# Calculated maximum zone-centre phonon frequency without LO shift, elastic constant C12 and elastic constant C13 of crystals of space group R-3m

Below are 12 crystals of space group R-3m with their maximum zone-centre phonon frequency without LO shift, elastic constant C12 and elastic constant C13. All values are calculated, with PBEsol in VASP.

```json
[
  {"crystal": "Mg2GaIn3O8", "max. phonon at Γ, no LO shift (cm⁻¹)": 609, "C12 (GPa)": 108, "C13 (GPa)": 94.45},
  {"crystal": "NaMoO2", "max. phonon at Γ, no LO shift (cm⁻¹)": 632, "C12 (GPa)": 110, "C13 (GPa)": 85.79},
  {"crystal": "Sr3V2O8", "max. phonon at Γ, no LO shift (cm⁻¹)": 891, "C12 (GPa)": 55, "C13 (GPa)": 72.32},
  {"crystal": "Y2Ni3S2", "max. phonon at Γ, no LO shift (cm⁻¹)": 360, "C12 (GPa)": 65, "C13 (GPa)": 67.70},
  {"crystal": "BaCdF4", "max. phonon at Γ, no LO shift (cm⁻¹)": 339, "C12 (GPa)": 76, "C13 (GPa)": 66.22},
  {"crystal": "MgZnSe2", "max. phonon at Γ, no LO shift (cm⁻¹)": 270, "C12 (GPa)": 52, "C13 (GPa)": 42.95},
  {"crystal": "RbScS2", "max. phonon at Γ, no LO shift (cm⁻¹)": 326, "C12 (GPa)": 28, "C13 (GPa)": 29.37},
  {"crystal": "Ca2BrN", "max. phonon at Γ, no LO shift (cm⁻¹)": 412, "C12 (GPa)": 37, "C13 (GPa)": 28.55},
  {"crystal": "P", "max. phonon at Γ, no LO shift (cm⁻¹)": 344, "C12 (GPa)": 54, "C13 (GPa)": 25.57},
  {"crystal": "LiAgH2", "max. phonon at Γ, no LO shift (cm⁻¹)": 1705, "C12 (GPa)": 24, "C13 (GPa)": 16.78},
  {"crystal": "Cs2ZnS2O6", "max. phonon at Γ, no LO shift (cm⁻¹)": 909, "C12 (GPa)": 53, "C13 (GPa)": 16.60},
  {"crystal": "Sc3GaH12", "max. phonon at Γ, no LO shift (cm⁻¹)": 1817, "C12 (GPa)": 18, "C13 (GPa)": 7.08}
]
```

In this table the highest elastic constant C12 belongs to NaMoO2, with 110 GPa, and the lowest elastic constant C12 to Sc3GaH12, with 18 GPa. The elastic constant C12 tends to grow with the elastic constant C13, with some exceptions. The tendency does not hold for RbScS2 and Cs2ZnS2O6. The elastic constant C13 of RbScS2 is higher (29.37 GPa against 16.60 GPa), but its elastic constant C12 (28 GPa) is lower than that of Cs2ZnS2O6 (53 GPa). The tendency likewise fails for Sr3V2O8 and BaCdF4. With 72.32 GPa, Sr3V2O8 has the higher elastic constant C13 of the two (BaCdF4: 66.22 GPa), and still its elastic constant C12 of 55 GPa is lower than the 76 GPa of BaCdF4.